Listed below are the maximum atomic spin moment and band gap of 11 crystals that contain oxygen, as calculated with RPBE+U in VASP. These calculations start from structures that had already been relaxed with PBE. No calculation is needed for the mean atomic mass, which follows from the formula alone.

```
crystal    structure  mean atomic mass (u)  max. spin moment of an atom (μB)  band gap (eV)
FeH2SeO5        C2/c                  24.1                             3.764           1.65
NiH2SeO5        C2/c                  24.4                             1.839           3.17
CoH2SeO5        C2/c                  24.4                             2.753           2.54
YCrO3           Pnma                  37.8                             2.880           2.51
CoRh2O4       spinel                  47.0                             2.740           0.98
Nb2WMoO8        C2/m                  49.5                             2.283           0.00
GdScO3          P3m1                  50.0                             6.828           3.58
LuCrO3          Pnma                  55.0                             2.885           2.54
Gd2LuScO6     P2_1/c                  63.0                             6.836           4.73
LaGd3O6         P3m1                  70.7                             6.835           3.89
Gd2O3          P-3m1                  72.5                             6.833           3.92
```

A larger band gap usually goes with a larger maximum atomic spin moment in this table, with some exceptions. Not every pair follows this. NiH2SeO5 has a larger band gap than FeH2SeO5, 3.17 eV against 1.65 eV, yet its maximum atomic spin moment is smaller: 1.839 μB against 3.764 μB. A mean band gap of 4.03 eV is found for the 4 crystals that contain gadolinium, and one of 1.91 eV for all others. The largest band gap in the table belongs to Gd2LuScO6, at 4.73 eV, and the smallest to Nb2WMoO8, at 0.00 eV.